**Results of a calculation of volume per atom and density for crystals of space group P-62m**

For this numerical experiment the volume per atom and density of 11 crystals of space group P-62m were calculated with MACE-MPA-0, using MACE 0.3.16, and the results are collected in the following table. Unlike the other columns, the mean atomic mass was not calculated but derived from the formula of each crystal.

```
crystal    mean atomic mass (u)  volume per atom (Å³)  density (g/cm³)
Co2NiRhP2                  56.9                  11.6              8.1
Ti2W3SiC6                  62.3                  11.7              8.8
CoNiMo2P2                  61.9                  11.9              8.6
Al2Ni                      37.6                  13.3              4.7
VGaP                       50.5                  14.2              5.9
NbGaP                      64.5                  15.7              6.8
Pt2Ge                     154.3                  15.7             16.3
TiPdGe                     75.6                  15.8              8.0
TaGaP                      93.9                  15.8              9.8
Hf6FeSb2                  152.3                  20.5             12.3
Hf6CoBi2                  172.0                  21.3             13.4
```

Within the table, Hf6CoBi2 has the largest volume per atom, at 21.3 Å³, while Co2NiRhP2 has the smallest, at 11.6 Å³. The volume per atom and the mean atomic mass broadly rise together: crystals whose volume per atom is larger usually also have a higher mean atomic mass.

One pair that departs from this trend is VGaP and Ti2W3SiC6. Although the volume per atom of VGaP is larger (14.2 Å³ compared with 11.7 Å³), its mean atomic mass of 50.5 u is lower than the 62.3 u found for Ti2W3SiC6. Although the volume per atom is almost identical for Pt2Ge (15.7 Å³) and TiPdGe (15.8 Å³), their mean atomic mass differs markedly, at 154.3 u against 75.6 u. In VGaP 14.2 Å³, NbGaP 15.7 Å³, TaGaP 15.8 Å³, where only one element changes from one member of its group to the next, the volume per atom becomes larger step by step.